**Calculated formation energy and mean nearest-neighbour distance of crystals that contain caesium**

We compute the formation energy and mean nearest-neighbour distance of 10 crystals that contain caesium with PET-MAD-S 1.6, using UPET, and collect the results in the table below. We derive the mean atomic mass from each formula, independently of the calculations.

```
crystal                     mean atomic mass (u)  formation energy (eV/atom)  mean nearest-neighbour distance (Å)
Cs2GePbI6 (P4/m)                             131                       -1.19                                3.224
Cs2AgBiI2Br4 (I4/mmm)                        116                       -1.33                                3.102
Cs4SnPBr3 (P-6m2)                            102                       -1.32                                3.366
CsKPdBr4 (Pmmm)                               85                       -1.48                                2.773
Cs2Sn2IBrCl4 (P4/mmm)                         85                       -1.54                                3.062
CsScBr3 (cubic perovskite)                    84                       -1.96                                2.941
Cs2PdCl6 (Fm-3m)                              65                       -1.46                                2.629
CsSrF3 (R-3c)                                 56                       -3.71                                2.536
CsHF2 (I4/mcm)                                43                       -2.42                                1.624
CsBrF6 (R-3)                                  41                       -1.64                                2.036
```

The formation energy and the mean atomic mass follow a common trend: where the formation energy is higher, the mean atomic mass is usually higher too. Compared with Cs2Sn2IBrCl4, Cs2PdCl6 has a higher formation energy (-1.46 eV/atom against -1.54 eV/atom), yet a lower mean atomic mass (65 u against 85 u), contrary to the trend. The formation energy ranges from -3.71 eV/atom for CsSrF3 to -1.19 eV/atom for Cs2GePbI6.